Crystals that contain lithium with their computed shear modulus and Debye temperature

Listed are 20 crystals that contain lithium together with their shear modulus and Debye temperature. The numbers come from calculations with PET-OMAD-S, run in UPET. The mean atomic mass column is derived from the formula and is not a computed property.

| crystal | mean atomic mass (u) | shear modulus (GPa) | elastic Debye temperature (K) |
|---|---|---|---|
| Li3NbTe3S (R3m) | 66.07 | 4.5 | 119.52 |
| Li3NbTe2S2 (Cmm2) | 54.13 | 4.4 | 130.02 |
| Li3NbTeS3 (R3m) | 42.19 | 5.3 | 159.02 |
| Na2Li4HgPb (P4/mmm) | 60.19 | 9.9 | 173.08 |
| K2LiSb (Cmcm) | 51.72 | 8.3 | 185.83 |
| LiSb (P4/mmm) | 64.35 | 14.8 | 206.19 |
| NaLiGe2 (C2) | 43.80 | 12.1 | 225.01 |
| LiAgS2 (Pnnm) | 44.73 | 16.3 | 251.47 |
| LiPd2Si (Heusler) | 61.97 | 34.5 | 297.39 |
| LiHfGa (P-6m2) | 85.05 | 50.1 | 313.85 |
| Li2ZnCdAs2 (P-4m2) | 56.92 | 35.0 | 326.41 |
| BaLi4N2 (I4_1/amd) | 27.59 | 23.1 | 369.07 |
| NaLi3S2 (Pn-3m) | 17.99 | 15.3 | 384.59 |
| LiNbO3 (R-3) | 29.57 | 36.8 | 430.27 |
| LiAl (Fd-3m) | 16.96 | 32.2 | 558.19 |
| LiBS2 (I-42d) | 20.47 | 40.8 | 566.04 |
| Li2S (antifluorite) | 15.31 | 31.2 | 570.97 |
| Li4Al4Si3Ge (P-43m) | 24.38 | 49.2 | 581.73 |
| Li2WGeO6 (R-3) | 36.63 | 102.4 | 623.38 |
| LiGaC (half-Heusler) | 29.56 | 118.3 | 745.27 |

There is a general tendency for a higher Debye temperature to go with a higher shear modulus. Do not expect it to hold for every pair. Compare Li2S with LiHfGa. The Debye temperature is 570.97 K for Li2S and 313.85 K for LiHfGa, so Li2S has the higher Debye temperature. Even so, its shear modulus is lower: 31.2 GPa against 50.1 GPa. Averaged over the 3 crystals that contain tellurium, the shear modulus is 4.7 GPa, compared with 37.1 GPa for the rest.